### A table of densities of states near the Fermi level for crystals that contain vanadium

The table lists the densities of states near the Fermi level of 10 crystals that contain vanadium, calculated with r2SCAN+rVV10 in VASP. Before these calculations, the structures were relaxed with a different method, PBEsol. The mean atomic mass was not calculated with the method above. It follows from the chemical formula.

| crystal | structure | DOS within 0.2 eV of the Fermi level (states/eV per atom) | mean atomic mass (u) |
|---|---|---|---|
| ScVB2 | P2_1/m | 0.58 | 29.38 |
| VPd2 | Immm | 0.78 | 87.93 |
| VNi2 | Immm | 0.81 | 56.11 |
| VSiC2 | P3m1 | 0.36 | 25.76 |
| Ta2V3CN4 | Cm | 0.44 | 58.28 |
| VPbS3 | cubic perovskite | 0.57 | 70.86 |
| TaV2 | cubic Laves | 1.26 | 94.28 |
| Sc2V2CuIr | P4/mmm | 0.69 | 74.59 |
| Sc2V2CuPt | P4/mmm | 0.82 | 75.07 |
| Ti3VC2N2 | Cm | 0.40 | 30.82 |

The density of states near the Fermi level ranges from 0.36 states/eV per atom for VSiC2 to 1.26 states/eV per atom for TaV2. Crystals with a higher mean atomic mass mostly have a higher density of states near the Fermi level as well. Ta2V3CN4 goes against this tendency: its mean atomic mass is higher than that of ScVB2 (58.28 u against 29.38 u), yet its density of states near the Fermi level is lower (0.44 states/eV per atom against 0.58 states/eV per atom). The 3 crystals that contain carbon have a mean density of states near the Fermi level of 0.40 states/eV per atom, while the others have one of 0.79 states/eV per atom.